**Table of density, volume per atom and maximum atomic spin moment for crystals that contain silicon**

The values in the table are computed ones: the density, volume per atom and maximum atomic spin moment of 9 crystals that contain silicon, from PBEsol runs in VASP 6.6.1. The mean atomic mass in the table is not a result of the calculations but follows directly from the formula.

```
crystal     structure  density (g/cm³)  mean atomic mass (u)  volume per atom (Å³)  max. spin moment of an atom (μB)
SrEuSi4         I-4m2             4.68                  58.7                 20.82                             6.473
YMnSi          P4/nmm             5.37                  57.3                 17.71                             1.956
EuRh2Si2       I4/mmm             8.30                  82.8                 16.57                             6.422
Sc2MnFeSi2      P-4m2             4.68                  42.8                 15.20                             2.005
MnIrSi           Pnma            11.27                  91.7                 13.52                             3.216
TiMnSi2          P2_1             5.13                  39.7                 12.87                             0.584
FeSi2          I4/mcm             5.15                  37.3                 12.03                             0.976
Co2Si           P-62m             7.43                  48.7                 10.88                             1.034
CuSiH2O4           Pm             4.33                  19.7                  7.56                             0.592
```

The maximum atomic spin moment and the mean atomic mass broadly move together here. Where the maximum atomic spin moment is larger, the mean atomic mass is mostly higher too. The tendency does not hold for SrEuSi4 and MnIrSi. The maximum atomic spin moment of SrEuSi4 is larger, 6.473 μB compared with 3.216 μB, but its mean atomic mass, 58.7 u, is lower than that of MnIrSi, 91.7 u. Among these crystals, TiMnSi2 has the smallest maximum atomic spin moment, 0.584 μB, while SrEuSi4 has the largest maximum atomic spin moment, 6.473 μB.